Volume per atom and maximum atomic spin moment of crystals that contain europium

What follows is a table of volume per atom and maximum atomic spin moment for 7 crystals that contain europium, computed with PBEsol in VASP.

<table>
<tr><th>crystal</th><th>structure</th><th>volume per atom (Å³)</th><th>max. spin moment of an atom (μB)</th></tr>
<tr><td>SrEuAl6Ru4</td><td>P6/mmm</td><td>17.6</td><td>6.49</td></tr>
<tr><td>EuSiSb2</td><td>P3m1</td><td>31.0</td><td>6.73</td></tr>
<tr><td>LaEuMn2O6</td><td>P4/mmm</td><td>11.1</td><td>6.42</td></tr>
<tr><td>EuAg3Hg2</td><td>Cmmm</td><td>21.9</td><td>6.60</td></tr>
<tr><td>YbEuMg4Bi4</td><td>C2/m</td><td>29.4</td><td>6.63</td></tr>
<tr><td>Eu2CuAgSb2</td><td>P-6m2</td><td>24.2</td><td>6.58</td></tr>
<tr><td>SrEuAgAuAs2</td><td>P3m1</td><td>23.3</td><td>6.57</td></tr>
</table>

Crystals with a larger maximum atomic spin moment mostly have a larger volume per atom as well, though not in every case. Compare EuAg3Hg2 with Eu2CuAgSb2: EuAg3Hg2 has the larger maximum atomic spin moment, 6.60 μB against 6.58 μB, while its volume per atom of 21.9 Å³ is smaller than the 24.2 Å³ of Eu2CuAgSb2. EuSiSb2 has the largest maximum atomic spin moment here (6.73 μB), and LaEuMn2O6 the smallest (6.42 μB).